**A data brief on crystals that contain tantalum: formation energy and mean nearest-neighbour distance**

Listed here are 10 crystals that contain tantalum together with their formation energy and mean nearest-neighbour distance. The values come from PBE+D3(BJ) calculations run in GPAW. The mean atomic mass is not a result of the calculations. It follows directly from the formula.

```
crystal              mean atomic mass (u)  formation energy (eV/atom)  mean nearest-neighbour distance (Å)
TaAlTe4 (P2/m)                      119.7                      −0.263                               2.7574
TaRe2WTe8 (Pm)                      146.5                      −0.129                               2.7169
TaSe2 (P6_3/mmc)                    113.0                      −0.809                               2.5955
TaFeP2I2 (P-6m2)                     92.1                      −0.131                               2.5573
TaMo2SnSe4S4 (P3m1)                  78.0                      −0.648                               2.5136
TaS2 (CdI2 type)                     81.7                      −1.172                               2.4670
Ta4NiS8 (P-3m1)                      79.9                      −1.114                               2.4398
TaFeS4 (P-6m2)                       60.8                      −0.780                               2.3721
TaSbC2 (P6_3mc)                      81.7                       0.684                               2.0978
Ta2W2O11 (R-3m)                      60.4                      −2.437                               1.8217
```

In most cases, a crystal whose mean atomic mass is higher also has a larger mean nearest-neighbour distance. For TaSbC2 and TaMo2SnSe4S4, the relation is reversed. The mean atomic mass of TaSbC2 is higher (81.7 u against 78.0 u), but its mean nearest-neighbour distance is smaller (2.0978 Å against 2.5136 Å). For TaFeS4 and Ta2W2O11, the mean atomic mass is almost the same (60.8 u against 60.4 u), whereas the mean nearest-neighbour distance differs clearly (2.3721 Å against 1.8217 Å). Among these crystals, TaAlTe4 has the largest mean nearest-neighbour distance (2.7574 Å) and Ta2W2O11 the smallest (1.8217 Å).